### Maximum gap near the Fermi level, change in volume per atom and distance to the site's neighbours of point defects in crystals that contain gallium

We consider 10 point defects in crystals that contain gallium. Their maximum gap near the Fermi level, change in volume per atom and distance to the site's neighbours were calculated at the LDA level with CP2K and are listed in the table.

```
crystal	crystal structure	defect	max. gap near the Fermi level (eV)	change in volume (%)	mean distance to neighbours (Å)
Al3GaIn2Sb6	Cm	16.7% Te	0.321	2.0	2.823
GaAs	zinc blende	Br-doped, cell of 54 atoms	0.239	2.2	2.736
AlGaIn3P5	Imm2	10% Se	0.788	2.2	2.610
Zn2GaCuS4	I-42m	12.5% Br	0.803	5.2	2.569
Al2Ga3As4P	R3m	6.25% S	0.541	-0.2	2.440
AlGaInAs3	Pmm2	12.5% Zn	0.452	-0.3	2.420
Al2Ga3InP6	Pmm2	8.33% S	1.174	0.0	2.409
AlGa3P4	P-42m	8.33% Si, +2.4% biaxial strain in the (001) plane	0.851	-1.7	2.285
GaN	Cmc2_1	Mg-doped, +1.2% biaxial strain in the (11-20) plane, cell of 32 atoms	1.958	0.2	2.044
GaAl3N4	Pm	Zn-doped, cell of 32 atoms	3.422	0.9	1.982
```

- A larger maximum gap near the Fermi level is mostly accompanied by a smaller distance to the site's neighbours in this set, though not in every case.
- Compared with AlGaInAs3 with 12.5% Zn, AlGaIn3P5 with 10% Se has a larger maximum gap near the Fermi level (0.788 eV versus 0.452 eV) but a distance to the site's neighbours that is larger (2.610 Å versus 2.420 Å), contrary to the general tendency.
- The values of the maximum gap near the Fermi level span a range between Br-doped GaAs, at 0.239 eV, and Zn-doped GaAl3N4, at 3.422 eV.
- Taking only the 3 crystals that contain arsenic, the mean maximum gap near the Fermi level comes to 0.411 eV. Over all other entries it is 1.331 eV.